Using the unnamed code at the r2SCAN level, the density of states near the Fermi level, work function and mean nearest-neighbour distance were worked out for 10 films with (100) faces, as the table shows.

| crystal | crystal structure | film | DOS within 0.2 eV of the Fermi level (states/eV per atom) | work function (eV) | mean nearest-neighbour distance (Å) |
|---|---|---|---|---|---|
| Zr2N(100) | rutile | 10.7 Å | 0.772 | 3.38 | 2.23 |
| TiMoN(100) | Imma | 4.1 Å | 0.809 | 3.53 | 2.02 |
| Nb2Ni(100) | I4/mcm | 9.2 Å | 1.141 | 3.59 | 2.53 |
| Ta5Nb2W7(100) | – | 11 Å, Nb at the surface | 1.065 | 3.87 | 2.70 |
| NbMo5(100) | P2/m | 8.3 Å | 0.742 | 3.94 | 2.58 |
| Al3NiRu(100) | I4mm | 6.1 Å | 0.459 | 3.97 | 2.43 |
| TiTaSi2(100) | – | 10 Å, Ti at the surface | 0.586 | 4.05 | 2.57 |
| Ba6Pd5Pb4O15(100) | – | 10 Å, Pb at the surface | 0.178 | 4.10 | 2.19 |
| TiAl2(100) | Cmmm | 3.9 Å | 0.684 | 4.23 | 2.76 |
| NbWO4(100) | – | 10 Å, O at the surface | 0.442 | 4.72 | 1.96 |

Crystals with a higher density of states near the Fermi level mostly had a smaller work function. A counterexample came from Nb2Ni(100) and Zr2N(100): with 1.141 states/eV per atom the density of states near the Fermi level of Nb2Ni(100) was higher than the 0.772 states/eV per atom of Zr2N(100), but its work function of 3.59 eV was larger than 3.38 eV.